Mean nearest-neighbour distance and work function of sheets that contain niobium: Calculated Values

The mean nearest-neighbour distance and work function of 11 sheets that contain niobium were computed in CP2K at the PBE level and are listed here.

| crystal | mean nearest-neighbour distance (Å) | work function (eV) |
|---|---|---|
| Hf3NbSe8 | 2.66 | 5.229 |
| NbSbSe4 | 2.65 | 5.294 |
| TaNbTe2SeS | 2.59 | 5.161 |
| Ta2Nb2Te4SeS3 | 2.58 | 5.146 |
| NbMoSe4 | 2.57 | 5.454 |
| NbW3Se8 | 2.56 | 5.278 |
| NbSn3S8 | 2.55 | 6.020 |
| Nb2PdSe2S4 | 2.45 | 5.628 |
| NbW3S8 | 2.42 | 5.822 |
| NbMoO4 | 2.05 | 7.779 |
| NbW3O8 | 2.03 | 7.292 |

The largest work function in the table belongs to NbMoO4, at 7.779 eV, and the smallest to Ta2Nb2Te4SeS3, at 5.146 eV. In most pairs, the crystal with the larger mean nearest-neighbour distance has the smaller work function. Hf3NbSe8 and Ta2Nb2Te4SeS3 run against this tendency: Hf3NbSe8 has the larger mean nearest-neighbour distance (2.66 Å against 2.58 Å), yet its work function is larger, 5.229 eV against 5.146 eV. Split by whether they contain selenium, the crystals differ in mean work function: 5.313 eV for those 7, 6.728 eV for the others.